Listed below are 7 films with (110) faces with their minimum direct gap, mean nearest-neighbour distance and ionisation energy, as obtained from LDA calculations in CP2K.

```
crystal      crystal structure   film  minimum direct gap (eV)  mean nearest-neighbour distance (Å)  ionisation energy (eV)
ScAsO4(110)           I4_1/amd  7.1 Å                      3.3                                 1.76                     8.0
TiO2(110)             I4_1/amd  4.0 Å                      1.8                                 1.81                     6.3
BP(110)            zinc blende  9.6 Å                      1.4                                 1.91                     5.7
MgO(110)           zinc blende  8.0 Å                      2.8                                 1.92                     5.4
BAs(110)           zinc blende  8.5 Å                      1.3                                 2.01                     5.3
InN(110)           zinc blende  8.9 Å                      0.5                                 2.11                     5.5
InAs(110)          zinc blende  6.5 Å                      0.8                                 2.61                     5.0
```

The mean nearest-neighbour distance ranges from 1.76 Å for ScAsO4(110) to 2.61 Å for InAs(110). Crystals with a higher ionisation energy tend to have a smaller mean nearest-neighbour distance. Against this tendency, the mean nearest-neighbour distance of InN(110) (2.11 Å) is larger than that of MgO(110) (1.92 Å), even though the ionisation energy of InN(110) (5.5 eV) is higher than that of MgO(110) (5.4 eV).